For 10 point defects in crystals that contain aluminium we tabulate the maximum atomic spin moment and density of states near the Fermi level. These are computed results, obtained with PBEsol using VASP. The geometries used here come from an earlier relaxation with PBE.

| crystal | crystal structure | defect | max. spin moment of an atom (μB) | DOS within 0.4 eV of the Fermi level (states/eV per atom) |
|---|---|---|---|---|
| Al3FeCo4 | Im-3m | Co-on-Al antisite, cell of 32 atoms | 2.7 | 0.6 |
| Mn2Al5 | P4/mbm | 12.5% Zn | 2.0 | 0.5 |
| AlNi | R-3m | Fe-doped, +1.6% biaxial strain in the (0001) plane, cell of 32 atoms | 1.9 | 0.5 |
| V3Al3C4O4 | Pm | 25% F | 1.7 | 0.3 |
| AlCo2Ni | I4/mmm | 20% Cd | 1.4 | 1.2 |
| Al2CoRu | Heusler | Mo-doped, cell of 32 atoms | 1.0 | 0.5 |
| Na2Al2SiGe | P4mm | Ti-doped, cell of 24 atoms | 1.0 | 0.3 |
| AlFe | CsCl type | Sn-doped, cell of 32 atoms | 0.9 | 1.1 |
| TiAlCoPt | Pmmm | 25% Sc | 0.8 | 0.7 |
| Al2CuRh | P4/mmm | 25% Fe | 0.0 | 0.4 |

Of the crystals listed, the Co-on-Al antisite in Al3FeCo4 has the largest maximum atomic spin moment (2.7 μB) and Al2CuRh with 25% Fe the smallest (0.0 μB). We find no clear pattern linking the maximum atomic spin moment to the density of states near the Fermi level in this set.